The values below are calculated with r2SCAN in the unnamed code and cover the minimum direct gap and formation energy of 10 crystals of space group Imm2 that contain oxygen. The results do not reveal which of these crystals can be produced. Several of them remain purely theoretical.

```
crystal,minimum direct gap (eV),formation energy (eV/atom)
CsRbO2,2.2,-1.131
Zn2CdWO6,1.8,-1.593
Sr2Ca2Bi2O,1.4,-1.706
Ba3In2Se3O3,0.8,-1.820
Ba3In2S3O3,1.4,-1.925
MgZn2O3,2.0,-2.032
CdSiO3,2.3,-2.112
LuYIn2O6,2.8,-2.721
LuYGa2O6,4.6,-2.925
LuYAl2O6,5.1,-3.594
```

Of all crystals listed, LuYAl2O6 shows the largest minimum direct gap, at 5.1 eV, while Ba3In2Se3O3 shows the smallest, at 0.8 eV. The minimum direct gap and the formation energy run in opposite directions, with a larger minimum direct gap generally going with a lower formation energy. CsRbO2 departs from this trend: its minimum direct gap is larger than that of Ba3In2S3O3 (2.2 eV against 1.4 eV), yet its formation energy is higher (−1.131 eV/atom against −1.925 eV/atom). The 3 crystals that contain yttrium have a mean minimum direct gap of 4.2 eV, and the others one of 1.7 eV. Moving one element down its group gives the series LuYAl2O6 5.1 eV, LuYGa2O6 4.6 eV, LuYIn2O6 2.8 eV, and the minimum direct gap drops at each step.